# Crystals of two elements compared by formation energy, bulk modulus, band gap and Debye temperature

Below you'll find formation energy, bulk modulus, band gap and Debye temperature for 6 crystals of two elements. These are calculated values (rev-vdW-DF2, run in Quantum ESPRESSO 7.5).

| crystal | formation energy (eV/atom) | bulk modulus (GPa) | band gap (eV) | elastic Debye temperature (K) |
|---|---|---|---|---|
| BN (zinc blende) | -1.3702 | 375.26 | 4.536 | 1892.35 |
| BN (wurtzite) | -1.3514 | 374.68 | 5.234 | 1895.00 |
| SiC (zinc blende) | -0.2939 | 214.14 | 1.394 | 1146.15 |
| WS2 (Pa-3) | -0.3270 | 152.94 | 0.000 | 353.84 |
| SnS (NiAs type) | -0.4911 | 50.44 | 0.000 | 235.86 |
| PbSe (NiAs type) | -0.5217 | 48.30 | 0.000 | 183.25 |

Of all the crystals listed, BN (zinc blende) has the highest bulk modulus and PbSe the lowest bulk modulus: 375.26 GPa and 48.30 GPa, respectively. Crystals with a higher bulk modulus mostly have a higher Debye temperature as well, though not in every case. A case that breaks the pattern is BN (zinc blende). Its bulk modulus is higher than that of BN (wurtzite) (375.26 GPa vs. 374.68 GPa), and still its Debye temperature is lower, 1892.35 K against 1895.00 K for BN (wurtzite).